Calculated mean nearest-neighbour distance, formation energy and maximum zone-centre phonon frequency without LO shift, crystals of space group P4/mmm

The mean nearest-neighbour distance, formation energy and maximum zone-centre phonon frequency without LO shift given here for 11 crystals of space group P4/mmm came from SevenNet-0 calculations run in SevenNet. The column of mean atomic mass was derived from the chemical formula alone and was not calculated.

```
crystal    mean nearest-neighbour distance (Å)  formation energy (eV/atom)  mean atomic mass (u)  max. phonon at Γ, no LO shift (cm⁻¹)
Sc2ZrPbO6                                 2.15                       -2.54                    48                                835.58
KLaSn2O6                                  2.21                       -2.14                    51                                715.56
Ce2InRuO6                                 2.17                       -1.97                    59                                759.10
Sr2MgPdO4                                 2.09                       -1.75                    46                                758.21
BaGe2PbO6                                 2.12                       -1.73                    59                                591.28
Pb2SbF                                    2.80                       -0.77                   139                                 87.74
TaRhIr2                                   2.74                       -0.68                   167                                129.12
TaAlRu2                                   2.67                       -0.64                   103                                249.57
CdPbS2                                    2.89                       -0.47                    96                                168.09
TaCo2Ir                                   2.63                       -0.35                   123                                186.23
Mn6AlGaC2                                 2.06                       -0.20                    45                                587.25
```

- Of all entries, Sc2ZrPbO6 had the highest maximum zone-centre phonon frequency without LO shift, at 835.58 cm⁻¹, and Pb2SbF the lowest, at 87.74 cm⁻¹.
- Where the maximum zone-centre phonon frequency without LO shift was higher, the mean atomic mass was mostly lower.
- Ce2InRuO6 and Mn6AlGaC2 did not fit this. The maximum zone-centre phonon frequency without LO shift of Ce2InRuO6 was higher (759.10 cm⁻¹ against 587.25 cm⁻¹), but its mean atomic mass, 59 u, was higher than the 45 u of Mn6AlGaC2.
- Of the crystals in the table, 5 contain oxygen. Their mean maximum zone-centre phonon frequency without LO shift was 731.95 cm⁻¹, against 234.67 cm⁻¹ for the others.